## Results for point defects in crystals that contain silicon: density of states near the Fermi level, outward shift of the neighbours and maximum shift of a host atom

Calculated values of density of states near the Fermi level, outward shift of the neighbours and maximum shift of a host atom for 11 point defects in crystals that contain silicon are given below. All runs used PBEsol in VASP 6.6.1.

| crystal | crystal structure | defect | DOS within 0.4 eV of the Fermi level (states/eV per atom) | mean outward shift of neighbours (Å) | max. shift of a host atom (Å) |
|---|---|---|---|---|---|
| Si7Sn | P3m1 | Si vacancy (site 7 of 7), cell of 31 atoms | 0.189 | -0.1 | 0.4 |
| Si9GeC2 | Pm | Ge-on-C antisite (site 2 of 2), cell of 24 atoms | 0.104 | 0.3 | 0.3 |
| CaMnSi | P4/nmm | Ca vacancy, cell of 23 atoms | 0.779 | 0.0 | 0.2 |
| MnSi | P2_13 | Si-on-Mn antisite, cell of 32 atoms | 0.736 | 0.0 | 0.2 |
| W3MoSi8 | P2/m | Si vacancy (site 3 of 4), cell of 23 atoms | 0.364 | 0.0 | 0.1 |
| HfTiSi4 | F222 | Si-on-Ti antisite, cell of 36 atoms | 0.368 | 0.1 | 0.1 |
| CoNi2Si6 | I4/mmm | Co vacancy, cell of 35 atoms | 0.264 | -0.1 | 0.1 |
| NaAlSi | P4/nmm | Si-on-Al antisite, cell of 24 atoms | 0.170 | -0.1 | 0.1 |
| CoNiSi4 | P4/mmm | Ni vacancy, −2% biaxial strain in the (001) plane, cell of 23 atoms | 0.242 | -0.1 | 0.1 |
| Si3GeSnC3 | Cm | Si-on-Ge antisite, cell of 32 atoms | 0.140 | 0.0 | 0.0 |
| Cr3Si | Pm-3n | Si-on-Cr antisite, cell of 32 atoms | 0.693 | 0.0 | 0.0 |

Across these crystals, the density of states near the Fermi level showed no clear dependence on the outward shift of the neighbours. The density of states near the Fermi level was highest for the Ca vacancy in CaMnSi (0.779 states/eV per atom) and lowest for the Ge-on-C antisite in Si9GeC2 (0.104 states/eV per atom).